Listed below are 13 crystals that contain tin with their mean nearest-neighbour distance, bulk modulus, Young's modulus and band gap. All values were calculated with PBE in the unnamed code.

| crystal | structure | mean nearest-neighbour distance (Å) | bulk modulus (GPa) | Young's modulus (GPa) | band gap (eV) |
|---|---|---|---|---|---|
| HfSi2SnO8 | Cmmm | 1.8573 | 229 | 316.81 | 2.56 |
| Zr3Sn3N8 | Imm2 | 2.1334 | 176 | 206.79 | 0.90 |
| Ba3Zr2SnO9 | Cmmm | 2.2698 | 145 | 223.29 | 3.58 |
| HfTiNi2Sn2 | Pmn2_1 | 2.5770 | 125 | 181.45 | 0.41 |
| PdPtSn2 | P-3m1 | 2.7670 | 113 | 94.78 | 0.00 |
| Si4Ge3Sn | Fmm2 | 2.4410 | 68 | 118.57 | 0.29 |
| Si2Ge3Sn | Cm | 2.4582 | 61 | 105.85 | 0.00 |
| ZnSn3Te4 | Pm-3m | 3.1341 | 42 | 62.15 | 0.00 |
| GeSn14C | F-43m | 2.6445 | 40 | 47.73 | 0.00 |
| InAuSn2 | P-3m1 | 2.9227 | 40 | 31.36 | 0.00 |
| SrSn3Te4 | Pm-3m | 3.2496 | 38 | 56.34 | 0.25 |
| Zr2PtSnS8 | C2/c | 2.4814 | 34 | 51.36 | 0.69 |
| Sr3CaHg2Sn2 | P-4m2 | 3.4415 | 32 | 57.42 | 0.23 |

The band gap and the Young's modulus broadly rise together: the crystals with a larger band gap mostly have a higher Young's modulus. Against this tendency, Zr2PtSnS8 has a larger band gap than Si2Ge3Sn (0.69 eV against 0.00 eV) and still a lower Young's modulus (51.36 GPa against 105.85 GPa).